### Comparison of crystals of space group P-3m1 by density and elastic constant C13

For 13 crystals of space group P-3m1, the density and elastic constant C13 given below were calculated with MACE-MPA-0 in MACE.

```
crystal	density (g/cm³)	C13 (GPa)
NaAu3O2	7.936	5
K3LiCr2O8	2.681	9
Rb2KCr2AgO8	3.572	14
SrCd2Bi2	7.319	20
SiGe	3.842	38
Y2ScN3	5.346	82
ScIn2Cu3O6	5.571	84
GaInFe2O6	5.557	85
AlAu2BiO4	9.846	92
FeNi4Pd	9.106	115
ZnCu2O3	6.779	136
PtRu5	13.560	145
CrW2	15.412	200
```

Ordered by density, the crystals fall roughly into the same order of elastic constant C13. The trend does not hold for NaAu3O2 relative to Y2ScN3. The density is higher for NaAu3O2 (7.936 g/cm³) than for Y2ScN3 (5.346 g/cm³), while the elastic constant C13 is lower for NaAu3O2 (5 GPa) than for Y2ScN3 (82 GPa). The lowest density, 2.681 g/cm³, belongs to K3LiCr2O8, and the highest, 15.412 g/cm³, to CrW2.